The table lists the density of states near the Fermi level and Fermi velocity of 19 crystals of three elements, calculated with PBE in CP2K. Before these calculations, the structures were relaxed with PBEsol.

| crystal | DOS within 0.2 eV of the Fermi level (states/eV per atom) | mean Fermi velocity (×10⁵ m/s) |
|---|---|---|
| MnFeNi (P3m1) | 1.284 | 2.814 |
| NiCuRu (P3m1) | 1.134 | 3.080 |
| AlCoPt (I4mm) | 1.130 | 2.448 |
| RuWGe2 (Heusler) | 1.093 | 3.626 |
| Hf2VRh (P4/mmm) | 1.056 | 3.200 |
| TiVCd (I4mm) | 1.017 | 2.500 |
| TiAl2Co (R3m) | 0.957 | 2.213 |
| Ti2NiSi (I-4m2) | 0.946 | 2.163 |
| AlFe2Si (Heusler) | 0.772 | 3.217 |
| ZrVN2 (P4/mmm) | 0.667 | 3.789 |
| HfRuN2 (P-6m2) | 0.660 | 2.851 |
| NbGa2Ru (I-4m2) | 0.523 | 3.908 |
| TaSiB2 (R-3m) | 0.507 | 5.577 |
| Al2CoRu (Heusler) | 0.502 | 4.790 |
| TaCrC2 (P4/mmm) | 0.414 | 3.781 |
| Ti2NO (R-3m) | 0.406 | 5.328 |
| ZrNbN2 (P-6m2) | 0.374 | 4.379 |
| HfPbO2 (R3m) | 0.352 | 5.908 |
| MnPtSb (half-Heusler) | 0.281 | 7.660 |

Crystals with a higher Fermi velocity mostly have a lower density of states near the Fermi level. The tendency does not hold for NiCuRu and Ti2NiSi. Although NiCuRu has the higher Fermi velocity of the two (3.080 ×10⁵ m/s, 2.163 ×10⁵ m/s), its density of states near the Fermi level of 1.134 states/eV per atom is higher than the 0.946 states/eV per atom of Ti2NiSi. RuWGe2 and HfRuN2 are a further exception. RuWGe2 has the higher Fermi velocity (3.626 ×10⁵ m/s against 2.851 ×10⁵ m/s), yet its density of states near the Fermi level of 1.093 states/eV per atom is higher than that of HfRuN2, which is 0.660 states/eV per atom. Averaged over the 3 crystals that contain nickel, the Fermi velocity is 2.686 ×10⁵ m/s, against 4.073 ×10⁵ m/s for the rest. MnFeNi (2.814 ×10⁵ m/s) and HfRuN2 (2.851 ×10⁵ m/s) are close in Fermi velocity. Their densities of states near the Fermi level, 1.284 states/eV per atom and 0.660 states/eV per atom, are not. The Fermi velocity ranges from 2.163 ×10⁵ m/s for Ti2NiSi to 7.660 ×10⁵ m/s for MnPtSb.